### Crystals of space group P-6m2 that contain nitrogen: elastic constant C33, Debye temperature and elastic constant C44

Here we compare 17 crystals of space group P-6m2 that contain nitrogen. For each one the table gives the elastic constant C33, Debye temperature and elastic constant C44. The values come from PET-OMat-S calculations in UPET 0.3.1.

<table>
<tr><th>crystal</th><th>C33 (GPa)</th><th>elastic Debye temperature (K)</th><th>C44 (GPa)</th></tr>
<tr><td>TiW2CN2</td><td>762.06</td><td>660.1</td><td>204.36</td></tr>
<tr><td>NbW2CN2</td><td>737.23</td><td>620.8</td><td>203.03</td></tr>
<tr><td>Ti2Ta2VN5</td><td>732.72</td><td>697.0</td><td>159.56</td></tr>
<tr><td>TaCrN2</td><td>718.10</td><td>607.9</td><td>133.94</td></tr>
<tr><td>Ta3WN4</td><td>704.89</td><td>550.1</td><td>171.36</td></tr>
<tr><td>TiTa2CN2</td><td>698.39</td><td>579.5</td><td>133.13</td></tr>
<tr><td>Zr2Ta2VN5</td><td>675.41</td><td>620.2</td><td>142.34</td></tr>
<tr><td>Ta4Cr3WN8</td><td>663.03</td><td>562.7</td><td>124.19</td></tr>
<tr><td>Ta2WMoN4</td><td>641.98</td><td>548.1</td><td>154.48</td></tr>
<tr><td>Zr2Nb3N5</td><td>631.14</td><td>684.7</td><td>144.77</td></tr>
<tr><td>Nb5VN6</td><td>608.70</td><td>677.8</td><td>135.71</td></tr>
<tr><td>Hf2W3N5</td><td>586.58</td><td>467.2</td><td>98.30</td></tr>
<tr><td>TiTaN2</td><td>570.38</td><td>576.3</td><td>99.76</td></tr>
<tr><td>ZrVN2</td><td>514.15</td><td>620.7</td><td>75.42</td></tr>
<tr><td>ScV2BrN2</td><td>366.40</td><td>573.5</td><td>62.54</td></tr>
<tr><td>Al5GaN6</td><td>217.09</td><td>803.9</td><td>170.92</td></tr>
<tr><td>Hf2NCl</td><td>182.92</td><td>350.3</td><td>49.22</td></tr>
</table>

The elastic constant C33 of TiW2CN2 is 762.06 GPa. This is the highest value here. The lowest value belongs to Hf2NCl, at 182.92 GPa. Crystals with a higher elastic constant C44 mostly have a higher elastic constant C33 as well.

An exception is Al5GaN6 against Ta4Cr3WN8. Its elastic constant C44 is higher (170.92 GPa against 124.19 GPa), yet its elastic constant C33 is lower (217.09 GPa against 663.03 GPa). Compare Ta3WN4 with Al5GaN6. The elastic constant C44 is almost equal (171.36 GPa and 170.92 GPa). The elastic constant C33 is not (704.89 GPa and 217.09 GPa).